The effective electron mass, refractive index at 193 nm, Poisson's ratio and longitudinal speed of sound in this table belong to 8 crystals of four elements and result from calculations with PBEsol in VASP.

```
crystal    structure  electron mass (mₑ)  refractive index at 193 nm  Poisson's ratio  longitudinal speed of sound (km/s)
CuBSeS           P-4               0.481                       2.749             0.28                                6.13
Sr2SiGeO6     P4/mmm               0.239                       2.488             0.21                                8.08
Sr2SiGeO6       Pmma               0.248                       2.444             0.21                                8.07
Mg4ZnCdO6      P-3m1               0.360                       2.031             0.27                                7.38
ZrWMoO8           Cm               0.838                       2.007             0.13                                3.26
ZnCdC2N4       P-3m1               0.690                       2.001             0.40                                5.56
TaNbIn2O8         P2               1.137                       1.861             0.33                                6.10
Li2TaBiO6         R3               0.758                       1.682             0.22                                5.50
```

In general, a higher refractive index at 193 nm goes with a smaller effective electron mass in this table. Compare CuBSeS and Sr2SiGeO6 (Pmma): the refractive index at 193 nm is 2.749 for CuBSeS and 2.444 for Sr2SiGeO6 (Pmma), while the effective electron mass is 0.481 mₑ and 0.248 mₑ. So CuBSeS has the higher refractive index at 193 nm but a larger effective electron mass.